For 12 point defects in crystals that contain sodium I calculated the maximum atomic spin moment and maximum gap near the Fermi level with LDA, running the calculations in VASP. The results are in the table that follows. The geometries were fixed in advance by a relaxation with PBEsol, and these calculations used them as they were.

| crystal | crystal structure | defect | max. spin moment of an atom (μB) | max. gap near the Fermi level (eV) |
|---|---|---|---|---|
| PaNa3F8 | I4/mmm | 12.5% O | 0.657 | 3.004 |
| NaHO | P2_1/m | N-doped, cell of 24 atoms | 0.558 | 1.598 |
| NaCl | rock salt | Cl vacancy, cell of 31 atoms | 0.013 | 3.866 |
| Na2SiO3 | Cmc2_1 | Na vacancy, cell of 35 atoms | 0.128 | 3.849 |
| NaScO2 | R-3m | Pb-doped, cell of 28 atoms | 0.211 | 2.089 |
| Na6WSnO8 | P2 | Na vacancy (site 2 of 6), cell of 31 atoms | 0.223 | 2.786 |
| NaNO3 | R-3c | 25% Ge | 0.279 | 2.555 |
| Na2SeO4 | Fddd | Na-on-Se antisite, cell of 28 atoms | 0.921 | 2.347 |
| Na3AlGeSe | Ima2 | Na vacancy (6-fold site), cell of 23 atoms | 0.129 | 0.382 |
| Na4TiP2O9 | Cmme | Cd-doped, cell of 32 atoms | 0.408 | 3.399 |
| Na2WO4 | spinel | Na-on-W antisite, cell of 56 atoms | 0.904 | 4.079 |
| Na4BrCl3 | Pm-3m | Te-doped, cell of 32 atoms | 0.397 | 2.925 |

Knowing the maximum atomic spin moment of a crystal in this table tells me little about its maximum gap near the Fermi level. I find almost the same maximum atomic spin moment for the Na vacancy in Na2SiO3 and the Na vacancy in Na3AlGeSe, 0.128 μB against 0.129 μB, while the maximum gap near the Fermi level differs clearly: 3.849 eV against 0.382 eV. Of all the crystals here, the Na-on-Se antisite in Na2SeO4 has the largest maximum atomic spin moment (0.921 μB), while the Cl vacancy in NaCl has the smallest (0.013 μB).